# Reading a table of band gaps for crystals of space group I2_12_12_1

We calculated the band gaps of 6 crystals of space group I2_12_12_1 with PBEsol, running the calculations in GPAW 26.7.0 with local orbitals. The table gathers the results. The mean atomic mass is listed for convenience. It is taken from the formula, not from the calculations.

```json
[
  {"crystal": "SiSn", "mean atomic mass (u)": 73, "band gap (eV)": 0.23},
  {"crystal": "ZnSiSbAs", "mean atomic mass (u)": 73, "band gap (eV)": 0.34},
  {"crystal": "ZnSiSbP", "mean atomic mass (u)": 62, "band gap (eV)": 0.40},
  {"crystal": "ZnSiBiSb", "mean atomic mass (u)": 106, "band gap (eV)": 0.00},
  {"crystal": "Zn2SeS", "mean atomic mass (u)": 60, "band gap (eV)": 1.62},
  {"crystal": "SiGe", "mean atomic mass (u)": 50, "band gap (eV)": 0.41}
]
```

There is a tendency here, though not a strict law. A higher mean atomic mass generally goes with a smaller band gap. Not every pair follows this rule. Zn2SeS has a higher mean atomic mass than SiGe (60 u against 50 u), yet its band gap is larger: 1.62 eV against 0.41 eV. It is worth remembering that not all of these crystals may be possible to make. Calculations like these cannot tell us that, and some exist only on paper.